Point defects in crystals that contain arsenic compared by maximum gap near the Fermi level and maximum shift of a host atom

The 10 point defects in crystals that contain arsenic in the table below are compared by their maximum gap near the Fermi level and maximum shift of a host atom. Every entry is a calculated value, obtained with r2SCAN as implemented in VASP.

```
crystal      crystal structure                                                defect  max. gap near the Fermi level (eV)  max. shift of a host atom (Å)
Al4AsP3                     Cm     As-on-Al antisite (site 1 of 4), cell of 48 atoms                               0.873                            0.2
In5AsP4                     Cm             P vacancy (site 2 of 4), cell of 29 atoms                               0.698                            0.7
Al3Ga2As5                  R3m     As-on-Ga antisite (site 2 of 2), cell of 30 atoms                               0.506                            0.2
AlInAs2                    R3m  As vacancy (next to 3 Al and 1 In), cell of 27 atoms                               0.542                            1.0
AlGaAsP                    R3m                   As-on-Al antisite, cell of 28 atoms                               1.038                            0.2
GaAs               zinc blende                     Cu interstitial, cell of 33 atoms                               0.771                            0.1
Al3GaSb2As2                 Pm     As-on-Sb antisite (site 2 of 2), cell of 32 atoms                               0.689                            0.2
Tl3AsSe3                   R3m                     Se interstitial, cell of 29 atoms                               1.158                            0.9
Mg2As2O7                  C2/m                      H interstitial, cell of 34 atoms                               2.337                            0.3
Al3In2As4P                Imm2            As vacancy (site 1 of 4), cell of 29 atoms                               0.808                            0.8
```

Knowing the maximum shift of a host atom of one of these crystals says little about its maximum gap near the Fermi level. The maximum shift of a host atom ranges from 0.1 Å for the Cu interstitial in GaAs to 1.0 Å for the As vacancy in AlInAs2. The 3 crystals that contain indium have a mean maximum shift of a host atom of 0.8 Å, the others one of 0.3 Å.